### Log entry, point defects in crystals that contain silicon: substitution energy, maximum gap near the Fermi level and maximum atomic spin moment

Below are calculated substitution energy, maximum gap near the Fermi level and maximum atomic spin moment for 9 point defects in crystals that contain silicon. The method throughout is PBEsol, and the code is VASP.

```
crystal,crystal structure,defect,substitution energy (eV),max. gap near the Fermi level (eV),max. spin moment of an atom (μB)
MnSi2O5,C2/c,"Al-doped, cell of 32 atoms",0.03,1.396,4.4
Si3Ge3N8,Imm2,"B-doped, cell of 28 atoms",1.32,1.540,0.2
ZrSiC2,R3m,"B-doped, +3.6% biaxial strain in the (0001) plane, cell of 28 atoms",2.17,0.827,0.2
TiSi2O6,C2,"Nb-doped, cell of 36 atoms",2.87,4.194,0.6
Mg2SiSnN4,I-4,"Ga-doped, +3% biaxial strain in the (001) plane, cell of 32 atoms",4.06,1.927,0.1
Mg2SiGeN4,P2_1,"Ga-doped, cell of 32 atoms",4.17,3.139,0.1
ZrSi3O8,C2,"N-doped, cell of 24 atoms",5.22,3.689,0.5
Mg2SiO4,P-3m1,"N-doped, cell of 42 atoms",5.50,3.226,0.5
TiSi3O8,Immm,"P-doped, cell of 36 atoms",8.96,0.601,0.4
```

The substitution energy ranges from 0.03 eV for Al-doped MnSi2O5 up to 8.96 eV for P-doped TiSi3O8. In this table, the substitution energy and the maximum gap near the Fermi level show no clear relation to each other.

The defects are neutral, and their energies are for atoms exchanged with the pure elements.